**Calculated mean nearest-neighbour distance, net spin moment per atom, work function and density of states near the Fermi level of films that contain cobalt**

This table covers 16 films that contain cobalt. For each crystal it gives the mean nearest-neighbour distance, net spin moment per atom, work function and density of states near the Fermi level. The values come from calculations with PBEsol in Quantum ESPRESSO 7.5.

| crystal | crystal structure | film | mean nearest-neighbour distance (Å) | net moment per atom (μB) | work function (eV) | DOS within 0.2 eV of the Fermi level (states/eV per atom) |
|---|---|---|---|---|---|---|
| FeCo(010) | Cmmm | 10.0 Å | 2.387 | 2.213 | 5.06 | 0.892 |
| Fe2CoNi(001) | Cmcm | 4.0 Å | 2.339 | 2.024 | 4.91 | 0.822 |
| Fe2Co5(100) | C2/m | 12.2 Å | 2.395 | 1.949 | 4.55 | 0.917 |
| Fe2Co2NiPt(010) | Amm2 | 7.3 Å | 2.457 | 1.704 | 4.84 | 1.042 |
| CoO(001) | – | 12 Å, Co at the surface | 2.028 | 1.492 | 4.41 | 1.449 |
| Co3Pd(100) | Imm2 | 7.7 Å | 2.383 | 1.466 | 4.47 | 1.087 |
| Co2Ni(110) | I4/mmm | 3.4 Å | 2.341 | 1.447 | 4.82 | 1.386 |
| MnCoGe(11-20) | P6_3/mmc | 8.0 Å | 2.386 | 1.159 | 4.77 | 0.885 |
| CoNiPt(010) | Imm2 | 5.4 Å | 2.479 | 1.029 | 5.02 | 1.377 |
| CoNi2Pt2(010) | Imm2 | 3.6 Å | 2.387 | 0.896 | 5.08 | 1.547 |
| CoAu(111) | – | 8 Å, Au at the surface | 2.405 | 0.841 | 5.09 | 0.399 |
| BaCo2As2(101) | I4/mmm | 3.7 Å | 2.465 | 0.357 | 4.23 | 1.054 |
| Al2CoCu(110) | P4/mmm | 4.0 Å | 2.472 | 0.155 | 4.75 | 0.760 |
| Al6Co2NiRu3(10-10) | P-3m1 | 7.1 Å | 2.458 | 0.108 | 4.60 | 0.820 |
| Ti4AlCoN2(11-20) | P-6m2 | 5.9 Å | 2.110 | 0.078 | 3.31 | 0.707 |
| CoSi2(110) | P4/mmm | 7.6 Å | 2.261 | 0.000 | 4.79 | 0.405 |

There is no clear link between the mean nearest-neighbour distance and the work function in this set.